Below are 13 crystals of space group P6_3mc with their band gaps. We computed them with LDA, using FLEUR. The structures were relaxed beforehand with PBEsol. The column with mean atomic mass needs no calculation. The formula fixes it.

| crystal | mean atomic mass (u) | band gap (eV) |
|---|---|---|
| LiZnGe | 48.32 | 0.00 |
| ZnTe | 96.49 | 1.10 |
| SmCuSn | 110.87 | 0.00 |
| HfSiC2 | 57.65 | 0.98 |
| Sc5C3N | 30.54 | 0.00 |
| ZnSe | 72.18 | 1.12 |
| MgS | 28.18 | 3.21 |
| WSiC2 | 58.99 | 0.00 |
| NbSiC2 | 36.25 | 0.00 |
| TiSiC2 | 24.99 | 0.96 |
| Cd2SeS | 83.96 | 0.49 |
| CdS | 72.23 | 0.90 |
| MoSiC2 | 37.01 | 0.00 |

The 3 crystals that contain sulfur have a mean band gap of 1.53 eV. For the others, the mean is 0.42 eV. Knowing the band gap of a crystal here does not tell much about its mean atomic mass.

Band gaps calculated with LDA tend to be smaller than measured ones.